### Films that contain palladium and their density of states near the Fermi level and mean nearest-neighbour distance

The table holds 11 films that contain palladium. It lists their density of states near the Fermi level and mean nearest-neighbour distance. The unnamed code was used to compute these with PBEsol.

```
crystal             crystal structure                     film  DOS within 0.2 eV of the Fermi level (states/eV per atom)  mean nearest-neighbour distance (Å)
Pd3PtTe2Se2(10-10)                  –   7 Å, Se at the surface                                                       0.66                                2.660
NiPdSiGe(001)                    P2_1                   16.7 Å                                                       0.39                                2.353
Cu4Pd(010)                       I4/m                    7.3 Å                                                       0.34                                2.504
Ni2PdPtSi4(010)                     –  12 Å, Pd at the surface                                                       0.46                                2.319
Ti2PdSi2Ge(010)                     –   9 Å, Pd at the surface                                                       0.70                                2.537
PdPtW(100)                       Imm2                    4.1 Å                                                       1.02                                2.600
PdSe2(001)                       Pa-3                    6.3 Å                                                       0.25                                2.463
PdRu3(111)                 Cu3Au type                    8.7 Å                                                       1.52                                2.587
AgPd3(100)                     I4/mmm                    5.8 Å                                                       1.27                                2.722
Pd4Si3Ge(001)                       –  12 Å, Ge at the surface                                                       0.39                                2.421
Hf2Pd(100)                     I4/mmm                    8.2 Å                                                       0.79                                2.777
```

The highest density of states near the Fermi level belongs to PdRu3(111), with 1.52 states/eV per atom. The lowest belongs to PdSe2(001), with 0.25 states/eV per atom. The density of states near the Fermi level mostly grows with the mean nearest-neighbour distance. A few crystals may break this pattern. Cu4Pd(010) and Ni2PdPtSi4(010) go against this tendency. Cu4Pd(010) has the larger mean nearest-neighbour distance, 2.504 Å against 2.319 Å. Yet its density of states near the Fermi level is lower, 0.34 states/eV per atom against 0.46 states/eV per atom. Hf2Pd(100) and PdRu3(111) likewise go against the tendency. The mean nearest-neighbour distance of Hf2Pd(100) (2.777 Å) is larger than that of PdRu3(111) (2.587 Å). Even so, the density of states near the Fermi level of Hf2Pd(100) (0.79 states/eV per atom) is lower than that of PdRu3(111) (1.52 states/eV per atom).